### Crystals that contain tin compared by band gaps

We calculated the band gaps of 8 crystals that contain tin with mBJ, running the calculations in VASP 6.6.1. The table gathers the results. The geometry of each crystal comes from an earlier relaxation with rVV10, a separate method. The mean atomic mass is listed for convenience. It is taken from the formula, not from the calculations.

| crystal | structure | band gap (eV) | mean atomic mass (u) |
|---|---|---|---|
| ZnGe2SnO4 | Pmm2 | 1.8 | 49.17 |
| ZnGeSn2O4 | Pm | 1.4 | 54.93 |
| GeSnO2 | P4/nmm | 1.4 | 55.83 |
| Ge3Sn5O8 | P4mm | 1.0 | 58.71 |
| ZnSn3O4 | Pmm2 | 1.3 | 60.69 |
| ZnSnS2 | Pm | 0.3 | 62.05 |
| Sn4TeSeS2 | Pm | 0.8 | 93.19 |
| HgSnS2 | Pm | 0.0 | 95.86 |

Scanning the band gap column, you will find the largest value for ZnGe2SnO4, at 1.8 eV, and the smallest for HgSnS2, at 0.0 eV. As a rough rule, crystals with a higher mean atomic mass tend to have a smaller band gap. ZnSn3O4 and Ge3Sn5O8 run against this tendency. ZnSn3O4 has the higher mean atomic mass of the two (60.69 u and 58.71 u), while its band gap is larger (1.3 eV and 1.0 eV).